Films with (110) faces: minimum direct gap, ionisation energy and electron affinity

For 9 films with (110) faces, the minimum direct gap, ionisation energy and electron affinity were calculated with HSE06@PBE, using GPAW, and are given in the following table. All calculations use structures relaxed beforehand with PBE.

| crystal | crystal structure | film | minimum direct gap (eV) | ionisation energy (eV) | electron affinity (eV) |
|---|---|---|---|---|---|
| Ga2InP3(110) | Cmc2_1 | 7.8 Å | 2.546 | 5.86 | 3.4 |
| Al3SbAs2(110) | – | 12 Å, Sb at the surface | 1.636 | 5.11 | 4.0 |
| Ca3BN3(110) | P4/mmm | 5.1 Å | 1.904 | 3.68 | 1.8 |
| ZnO(110) | zinc blende | 9.8 Å | 2.699 | 7.50 | 4.8 |
| ZnBeSe2(110) | I-42d | 7.8 Å | 3.589 | 6.52 | 2.9 |
| Pb2SeS(110) | P4/mmm | 6.1 Å | 1.966 | 4.81 | 2.8 |
| CsAu(110) | CsCl type | 15.5 Å | 1.621 | 3.90 | 2.4 |
| GeSe2(110) | I-42d | 8.6 Å | 2.448 | 6.78 | 4.4 |
| BaSe(110) | rock salt | 14.1 Å | 2.674 | 4.50 | 1.9 |

Crystals with a larger electron affinity tend to have a higher ionisation energy as well. A counterexample is provided by Al3SbAs2(110) and ZnBeSe2(110). The electron affinity is 4.0 eV for Al3SbAs2(110) and 2.9 eV for ZnBeSe2(110), so that of Al3SbAs2(110) is larger. The ionisation energy is 5.11 eV for Al3SbAs2(110) and 6.52 eV for ZnBeSe2(110), so that of Al3SbAs2(110) is lower.